### Point defects in crystals that contain oxygen: maximum atomic spin moment, maximum gap near the Fermi level and substitution energy

Values of maximum atomic spin moment, maximum gap near the Fermi level and substitution energy for 10 point defects in crystals that contain oxygen follow. They were calculated with r2SCAN+D3(BJ)-ATM in the unnamed code.

| crystal | crystal structure | defect | max. spin moment of an atom (μB) | max. gap near the Fermi level (eV) | substitution energy (eV) |
|---|---|---|---|---|---|
| LiTaO3 | R3c | P-doped, cell of 40 atoms | 0.4 | 1.185 | 7.90 |
| SrTiO3 | I4/mcm | Mo-doped, cell of 40 atoms | 0.9 | 1.703 | 4.25 |
| GeO2 | Pbcn | In-doped, cell of 24 atoms | 0.2 | 2.510 | 2.70 |
| Ta2O5 | Cmmm | Y-doped, cell of 28 atoms | 0.3 | 2.536 | 3.54 |
| ZrSiO4 | I4_1/amd | Bi-doped, cell of 48 atoms | 0.2 | 2.617 | 9.61 |
| Sr3V2O8 | R-3m | Lu-doped, cell of 26 atoms | 0.7 | 3.513 | 1.04 |
| MgAl2O4 | Cmcm | H-doped, cell of 70 atoms | 0.1 | 4.422 | 8.02 |
| ThO2 | I4/mmm | Cl-doped, −2% biaxial strain in the (001) plane, cell of 24 atoms | 0.0 | 4.432 | 7.54 |
| MgO2 | Pa-3 | Li-doped, cell of 48 atoms | 0.1 | 4.498 | 3.65 |
| MgSiO3 | Cmcm | In-doped, cell of 60 atoms | 0.0 | 5.466 | 6.74 |

Averaged over the 3 crystals that contain magnesium, the maximum atomic spin moment is 0.1 μB. Over the others it is 0.4 μB. Crystals with a larger maximum atomic spin moment mostly have a smaller maximum gap near the Fermi level. The trend does not hold for Lu-doped Sr3V2O8 and In-doped GeO2. Lu-doped Sr3V2O8 has the larger maximum atomic spin moment, 0.7 μB against 0.2 μB, but its maximum gap near the Fermi level is larger, 3.513 eV against 2.510 eV. Each defect is neutral, and its energy assumes exchange of atoms with the pure elements.